The table lists density of states near the Fermi level and work function for 14 films that contain nitrogen, all calculated with r2SCAN in the unnamed code. The crystal structures were relaxed beforehand with another method, PBE.

```
crystal	crystal structure	film	DOS within 0.2 eV of the Fermi level (states/eV per atom)	work function (eV)
AlGaPN(11-20)	R3m	5.2 Å	0.24	4.61
ZrHfCN(11-20)	R3m	9.8 Å	0.36	3.09
Zr3HfNb2C3N3(10-10)	P31m	9.5 Å	0.42	3.55
ZrHfN2(010)	C2/m	6.5 Å	0.43	3.23
ZrHfNbN3(11-20)	P3m1	4.8 Å	0.45	3.50
Ta3Nb2N5(11-20)	–	7 Å, Nb at the surface	0.48	4.08
AlW2N(10-10)	P6_3/mmc	9.8 Å	0.50	4.50
HfTaNb2N4(11-20)	P3m1	7.5 Å	0.54	4.06
HfWN2(11-20)	P-6m2	7.4 Å	0.54	4.34
Ta3Mo3N4(110)	P4mm	6.5 Å	0.55	3.57
Nb2V2CN3(010)	Cm	4.6 Å	0.57	3.92
NbMo2CN2(11-20)	P3m1	5.8 Å	0.58	4.30
VRuN(100)	I-4m2	8.1 Å	0.66	4.18
Ti4Al2CN(11-20)	P-3m1	7.6 Å	0.67	3.23
```

Comparing the work function with the density of states near the Fermi level row by row gives no clear pattern. Looking at the density of states near the Fermi level alone, the range runs from 0.24 states/eV per atom for AlGaPN(11-20) to 0.67 states/eV per atom for Ti4Al2CN(11-20).